### Crystals of space group R3m with their calculated band gap, bulk modulus and volume per atom

The band gap, bulk modulus and volume per atom of 8 crystals of space group R3m are collected here. Each value is the result of a calculation with LDA in CP2K 2026.2.

```
crystal     band gap (eV)  bulk modulus (GPa)  volume per atom (Å³)
ScAlSb2O6             2.8                 110                  12.4
CrAgTeSe              0.0                  73                  22.0
AlInAs2               0.5                  66                  24.9
Mo2TeSeS2             0.3                  62                  19.3
MoTeSe                0.6                  50                  22.0
ScSbSe3               0.6                  43                  24.0
Sc2Te2Se              0.3                  36                  26.4
GaTlGe2Te2            0.0                  33                  28.6
```

The bulk modulus mostly runs against the volume per atom. A larger volume per atom usually comes with a lower bulk modulus. Not every crystal fits. AlInAs2 has the larger volume per atom (24.9 Å³, against 22.0 Å³ for MoTeSe) but the higher bulk modulus (66 GPa, against 50 GPa). Calculated band gaps from LDA are typically below the measured ones.